**Results for films that contain germanium: electron affinity, mean nearest-neighbour distance and surface energy**

The table lists the electron affinity, mean nearest-neighbour distance and surface energy of 9 films that contain germanium. All values were calculated with PBE in Quantum ESPRESSO.

| crystal | crystal structure | film | electron affinity (eV) | mean nearest-neighbour distance (Å) | surface energy (J/m²) |
|---|---|---|---|---|---|
| ZnGeO3(11-20) | R3c | 10.2 Å | 5.825 | 1.89 | 1.03 |
| Zr2Pt2SiGe(11-20) | R3m | 8.7 Å | 3.854 | 2.58 | 1.90 |
| GeO2(0001) | P3_121 | 9.6 Å | 4.777 | 1.76 | 0.48 |
| GeSnO4(100) | Pmn2_1 | 9.3 Å | 6.285 | 1.90 | 1.45 |
| Ge3N4(0001) | P6_3/m | 4.7 Å | 5.707 | 1.80 | 2.00 |
| SiGeN2O(010) | Cc | 8.6 Å | 4.308 | 1.69 | 1.73 |
| Sc2GeTe3Se(010) | Imm2 | 8.8 Å | 4.099 | 2.72 | 0.30 |
| SiGeO4(100) | C2 | 4.2 Å | 4.038 | 1.66 | 0.48 |
| GePb3C2(11-20) | P3m1 | 8.0 Å | 4.107 | 2.32 | 0.47 |

Here the surface energy does not follow the electron affinity in any clear pattern.